# Point defects in crystals that contain sulfur: calculated defect formation energy and gap between filled and empty levels

Calculated values of the defect formation energy and gap between filled and empty levels are presented for 9 point defects in crystals that contain sulfur. The calculations were carried out with GPAW 26.7.0 at the PBEsol level.

<table>
<tr><th>crystal</th><th>crystal structure</th><th>defect</th><th>defect formation energy (eV)</th><th>gap between filled and empty levels (eV)</th></tr>
<tr><td>Na2SO4</td><td>Cmcm</td><td>O vacancy (3-fold site), cell of 27 atoms</td><td>2.990</td><td>4.404</td></tr>
<tr><td>Na3TaS4</td><td>P-43m</td><td>S vacancy, cell of 31 atoms</td><td>3.727</td><td>1.500</td></tr>
<tr><td>Cd4Se3S</td><td>P-43m</td><td>Se vacancy, cell of 31 atoms</td><td>2.942</td><td>1.444</td></tr>
<tr><td>Zn5Se2S3</td><td>R3m</td><td>S vacancy (site 2 of 3), cell of 29 atoms</td><td>3.785</td><td>1.444</td></tr>
<tr><td>Cd3TeSeS</td><td>P3m1</td><td>Se vacancy, cell of 23 atoms</td><td>2.906</td><td>0.376</td></tr>
<tr><td>SnSeS</td><td>I4_1md</td><td>S vacancy, cell of 23 atoms</td><td>1.474</td><td>0.121</td></tr>
<tr><td>Cs4Au6S5</td><td>P31m</td><td>Au-on-S antisite (3-fold site), cell of 30 atoms</td><td>2.492</td><td>0.000</td></tr>
<tr><td>FeRuS4</td><td>P2/m</td><td>Ru vacancy, +1.5% biaxial strain in the (010) plane, cell of 23 atoms</td><td>2.802</td><td>0.000</td></tr>
<tr><td>AgBiS2</td><td>R-3m</td><td>Bi vacancy, cell of 27 atoms</td><td>1.641</td><td>0.000</td></tr>
</table>

A larger gap between filled and empty levels is, for the most part, accompanied by a higher defect formation energy. One exception is the O vacancy in Na2SO4 relative to the S vacancy in Zn5Se2S3. The gap between filled and empty levels is 4.404 eV for the O vacancy in Na2SO4 and 1.444 eV for the S vacancy in Zn5Se2S3, but the defect formation energy of the O vacancy in Na2SO4, 2.990 eV, is lower than the 3.785 eV of the S vacancy in Zn5Se2S3. The highest defect formation energy in the table belongs to the S vacancy in Zn5Se2S3 (3.785 eV), and the lowest to the S vacancy in SnSeS (1.474 eV).